**Exercise: elastic constant C11, density and formation energy for a set of crystals of space group P-4m2**

Using VASP with PBEsol, the elastic constant C11, density and formation energy were calculated for each of 6 crystals of space group P-4m2, and the table records the results.

| crystal | C11 (GPa) | density (g/cm³) | formation energy (eV/atom) |
|---|---|---|---|
| Zn3CdSe4 | 100.9 | 5.5 | -0.63 |
| ZnCdSe2 | 91.3 | 5.5 | -0.60 |
| GaAlAs2 | 134.3 | 4.5 | -0.37 |
| Al3GaSb2As2 | 114.5 | 4.4 | -0.24 |
| Al2Ga2Sb3P | 107.0 | 4.6 | -0.13 |
| TlCuTe2 | 70.3 | 7.1 | -0.07 |

As a rule, though not without exceptions, the crystals with the higher density were those with the lower elastic constant C11. One exception was GaAlAs2. Its density of 4.5 g/cm³ was higher than the 4.4 g/cm³ of Al3GaSb2As2, but its elastic constant C11 of 134.3 GPa was higher than the 114.5 GPa of Al3GaSb2As2. We split the table into the 3 crystals that contain gallium and the others. The mean elastic constant C11 was 118.6 GPa for the first group and 87.5 GPa for the second. At one end of the range stood GaAlAs2, with an elastic constant C11 of 134.3 GPa, the highest elastic constant C11 in the table. At the other end stood TlCuTe2, with 70.3 GPa.